### Films that contain nickel: density of states near the Fermi level and maximum atomic spin moment

This table covers 9 films that contain nickel. Listed are density of states near the Fermi level and maximum atomic spin moment, calculated at the r2SCAN level with VASP 6.6.1. Before the calculations, each structure was relaxed with PBE.

| crystal | crystal structure | film | DOS within 0.2 eV of the Fermi level (states/eV per atom) | max. spin moment of an atom (μB) |
|---|---|---|---|---|
| KNi2S2(101) | I4/mmm | 7.3 Å | 0.46 | 0.84 |
| MnNi(110) | CsCl type | 4.1 Å | 0.48 | 3.93 |
| CdNiSe2(11-20) | R3m | 6.1 Å | 0.52 | 1.05 |
| FeNi(11-20) | R-3m | 6.3 Å | 0.78 | 3.19 |
| Fe2Ni3(001) | – | 13 Å, Ni at the surface | 0.79 | 2.99 |
| NiMoSi(110) | half-Heusler | 7.9 Å | 0.81 | 1.10 |
| Fe3CoNi2(010) | C2/m | 5.4 Å | 0.84 | 3.17 |
| CoNiCu(110) | I4mm | 5.3 Å | 0.97 | 2.07 |
| Co2NiIr(110) | Pmmm | 4.2 Å | 1.06 | 2.10 |

At the top of the density of states near the Fermi level range is Co2NiIr(110) with 1.06 states/eV per atom. At the bottom is KNi2S2(101) with 0.46 states/eV per atom. The data show no consistent pattern between maximum atomic spin moment and density of states near the Fermi level. The 3 entries that contain cobalt have an average density of states near the Fermi level of 0.96 states/eV per atom, compared with 0.64 states/eV per atom for all other entries.